The band gap and effective electron mass listed here for 14 crystals that contain oxygen are calculated values (PW91, VASP 6.6.1). The calculations use structures relaxed previously with PBE.

\begin{tabular}{lrr}
\hline
crystal & band gap (eV) & electron mass (mₑ) \\
\hline
Na3NbO8 (I-42m) & 2.767 & 2.41 \\
CaSnO2 (R3m) & 1.838 & 1.50 \\
HfO2 (P2\_1/c) & 3.989 & 1.47 \\
MgNiO2 (Fd-3m) & 1.024 & 1.23 \\
La3ScO6 (R3) & 4.019 & 0.87 \\
SrMgNb2Pb2O9 (P-3m1) & 2.744 & 0.67 \\
Hf2GeO6 (C222) & 4.316 & 0.66 \\
ZrSiO4 (Cmmm) & 1.414 & 0.58 \\
LiBiO3 (R-3c) & 0.568 & 0.54 \\
HfSiO4 (Cmmm) & 1.773 & 0.52 \\
CdSO4 (Pmn2\_1) & 3.073 & 0.43 \\
HgSO4 (Pmn2\_1) & 1.442 & 0.37 \\
Al3InO6 (Cm) & 3.093 & 0.34 \\
SnSiO4 (Cmmm) & 1.854 & 0.26 \\
\hline
\end{tabular}

No crystal in the table exceeds Na3NbO8 in effective electron mass (2.41 mₑ), and none falls below SnSiO4 (0.26 mₑ). A plot of effective electron mass against band gap for these crystals would show scatter rather than a trend.